The table below lists the mean nearest-neighbour distance, density and band gap of 13 crystals of space group Pm that contain sulfur, as calculated with PBEsol in VASP. The column of mean atomic mass is obtained from the formula of each crystal rather than from the calculations.

| crystal | mean nearest-neighbour distance (Å) | mean atomic mass (u) | density (g/cm³) | band gap (eV) |
|---|---|---|---|---|
| Al4TeSeS2 | 2.364 | 47 | 3.03 | 1.6 |
| Mg3ZnSe2S2 | 2.413 | 45 | 3.20 | 2.2 |
| CdZnS2 | 2.380 | 60 | 4.58 | 1.3 |
| NaAuH2S2 | 1.761 | 48 | 4.75 | 1.0 |
| Zn3CdSe2S2 | 2.372 | 66 | 4.98 | 1.3 |
| Zr3HfS8 | 2.548 | 59 | 5.00 | 0.9 |
| Cd2SeS | 2.554 | 84 | 5.27 | 0.7 |
| Cd8Se7S | 2.609 | 93 | 5.54 | 0.6 |
| MgCdHg2SeS3 | 2.514 | 89 | 5.83 | 0.2 |
| PtSn3Te2Se3S3 | 2.598 | 95 | 6.27 | 0.0 |
| TaNbW2S8 | 2.379 | 75 | 7.04 | 0.0 |
| ZnHg3SeS3 | 2.450 | 105 | 7.09 | 0.0 |
| ZnHg3Se2S2 | 2.469 | 111 | 7.24 | 0.0 |

Separating out the 3 crystals that contain mercury gives a mean band gap of 0.1 eV for this group and 1.0 eV for the others. Crystals with a larger band gap tend, on the whole, to have a lower density. Mg3ZnSe2S2 departs from this trend. Its band gap is larger than that of Al4TeSeS2 (2.2 eV against 1.6 eV), yet its density is higher (3.20 g/cm³ against 3.03 g/cm³).